# Results for crystals of four elements: minimum optical phonon frequency, maximum zone-centre phonon frequency without LO shift and density

Below are calculated values for 14 crystals of four elements. The table gives the minimum optical phonon frequency, maximum zone-centre phonon frequency without LO shift and density, computed with PET-OMAD-S in UPET 0.3.1. The mean atomic mass comes from the formula, not from the calculations.

```
crystal             min. optical phonon at Γ (cm⁻¹)  mean atomic mass (u)  max. phonon at Γ, no LO shift (cm⁻¹)  density (g/cm³)
Al2B2PN3 (Amm2)                                55.9                 18.57                                   935            3.115
YGaSbP (Pmm2)                                  32.1                 77.84                                   301            4.478
Cd2SiSnP4 (I-4)                                58.7                 61.94                                   449            4.487
AlIn4AsP4 (R3m)                                34.9                 68.51                                   425            4.571
Al2InAsN2 (I-4m2)                             116.8                 45.29                                   537            4.814
Si2GeSnC2 (I-4m2)                             133.1                 45.26                                   631            4.927
YSc2GaN4 (I-4m2)                             −131.8                 38.07                                   595            5.399
Ag2HgSiTe4 (I-42m)                             21.8                119.35                                   338            6.434
YScIn2N4 (C2/m)                               121.2                 52.44                                   575            6.901
HgSiAsN (P3m1)                                 56.8                 79.40                                   912            7.154
AuGe2SbTe5 (P3m1)                              25.3                122.44                                   168            7.676
LuScIn2N4 (Cm)                                121.0                 63.20                                   557            8.544
LiGaAgPt (F-43m)                              134.0                 94.90                                   350           10.689
TaWSi2Ge2 (Cmmm)                              133.0                 94.37                                   351           10.716
```

In general, a higher maximum zone-centre phonon frequency without LO shift goes with a lower mean atomic mass. Compare HgSiAsN with Al2InAsN2. The maximum zone-centre phonon frequency without LO shift is 912 cm⁻¹ for HgSiAsN and 537 cm⁻¹ for Al2InAsN2. The mean atomic mass is 79.40 u for HgSiAsN and 45.29 u for Al2InAsN2, so it is higher for the crystal with the higher maximum zone-centre phonon frequency without LO shift. The phonon table lists imaginary frequencies as negative numbers. Such a frequency shows that the structure is not stable in this form.